**Formation energy, band gap and volume per atom of crystals of space group P-3m1 that contain fluorine**

Here are 7 crystals of space group P-3m1 that contain fluorine with their formation energy, band gap and volume per atom. The values come from PBEsol calculations run in VASP.

```
crystal   formation energy (eV/atom)  band gap (eV)  volume per atom (Å³)
Ag8OF3                         −0.52           0.00                 14.19
K2SnF6                         −2.75           5.26                 15.43
Rb2SnF6                        −2.76           5.35                 16.86
Cs2SnF6                        −2.79           5.61                 19.00
Cs2GeF6                        −2.80           6.12                 17.87
AlGa2F9                        −2.93           5.13                 12.89
CsRbZrF6                       −3.43           6.96                 18.31
```

Band gap and volume per atom tend to move together here. The crystals with a larger band gap mostly show a larger volume per atom. This does not hold for Cs2GeF6 and Cs2SnF6, though: the band gap of Cs2GeF6 is larger (6.12 eV compared with 5.61 eV), yet its volume per atom is smaller than that of Cs2SnF6 (17.87 Å³ compared with 19.00 Å³). The series K2SnF6 15.43 Å³, Rb2SnF6 16.86 Å³, Cs2SnF6 19.00 Å³ swaps one element for the next one down the group, and the volume per atom climbs every time.

Keep in mind that PBEsol usually gives band gaps below the measured ones.